# Calculated surface energy, ionisation energy and minimum direct gap of films with (010) faces that contain oxygen

For 9 films with (010) faces that contain oxygen, VASP 6.6.1 calculations at the r2SCAN level give the surface energy, ionisation energy and minimum direct gap shown below.

```
crystal,crystal structure,film,surface energy (J/m²),ionisation energy (eV),minimum direct gap (eV)
Si2N2O(010),Cmc2_1,5.5 Å,2.272,6.6,3.31
GeSnO4(010),Cmmm,6.6 Å,1.146,8.0,1.93
NaNO2(010),Imm2,13.6 Å,0.448,6.6,2.32
TaVO5(010),P2_1/m,7.5 Å,0.648,6.9,2.07
YNbO4(010),C2/c,16.4 Å,1.293,7.4,3.91
TiO2(010),Pbcn,5.6 Å,1.094,7.7,3.17
MgZnO2(010),Cm,8.2 Å,1.377,5.8,2.59
Nb2O5(010),Pmmn,13.0 Å,0.787,6.1,2.65
KTlO(010),C2/m,5.4 Å,0.406,3.3,1.08
```

The surface energy is highest for Si2N2O(010), at 2.272 J/m², and lowest for KTlO(010), at 0.406 J/m². The minimum direct gap is mostly larger where the surface energy is higher. Compare GeSnO4(010) with NaNO2(010). With 1.146 J/m², GeSnO4(010) has the higher surface energy (against 0.448 J/m²), yet its minimum direct gap of 1.93 eV is smaller than the 2.32 eV of NaNO2(010). MgZnO2(010) and TiO2(010) are another exception. MgZnO2(010) has the higher surface energy (1.377 J/m² against 1.094 J/m²), yet its minimum direct gap is smaller than that of TiO2(010) (2.59 eV against 3.17 eV).